### Effective electron mass and minimum direct gap of crystals of three elements from calculation

The following table gives the effective electron mass and minimum direct gap for 9 crystals of three elements. These values come from LDA calculations carried out in ABINIT 10.8.3. All structures used here were relaxed beforehand with PBE.

```json
[
  {"crystal": "Ti2SnO6 (C222)", "electron mass (mₑ)": 1.697, "minimum direct gap (eV)": 3.33},
  {"crystal": "Li6TeO6 (R-3)", "electron mass (mₑ)": 0.761, "minimum direct gap (eV)": 3.29},
  {"crystal": "HfSiO4 (F-43m)", "electron mass (mₑ)": 0.649, "minimum direct gap (eV)": 4.72},
  {"crystal": "SnSiO4 (F-43m)", "electron mass (mₑ)": 0.476, "minimum direct gap (eV)": 2.67},
  {"crystal": "Si5SnC6 (P31m)", "electron mass (mₑ)": 0.394, "minimum direct gap (eV)": 2.38},
  {"crystal": "HfPbO3 (cubic perovskite)", "electron mass (mₑ)": 0.274, "minimum direct gap (eV)": 2.38},
  {"crystal": "PbZrO3 (cubic perovskite)", "electron mass (mₑ)": 0.273, "minimum direct gap (eV)": 2.34},
  {"crystal": "MgTlH3 (cubic perovskite)", "electron mass (mₑ)": 0.240, "minimum direct gap (eV)": 2.84},
  {"crystal": "SrZn2N2 (P-3m1)", "electron mass (mₑ)": 0.071, "minimum direct gap (eV)": 0.43}
]
```

Values of the minimum direct gap lie between 0.43 eV, for SrZn2N2, and 4.72 eV, for HfSiO4. The effective electron mass mostly increases together with the minimum direct gap.

The trend does not hold for MgTlH3 and Si5SnC6. Although the minimum direct gap of MgTlH3 is larger (2.84 eV compared with 2.38 eV), its effective electron mass is smaller, at 0.240 mₑ against 0.394 mₑ. Crystals that contain oxygen, 6 in number, have a mean minimum direct gap of 3.12 eV, whereas the others have one of 1.88 eV.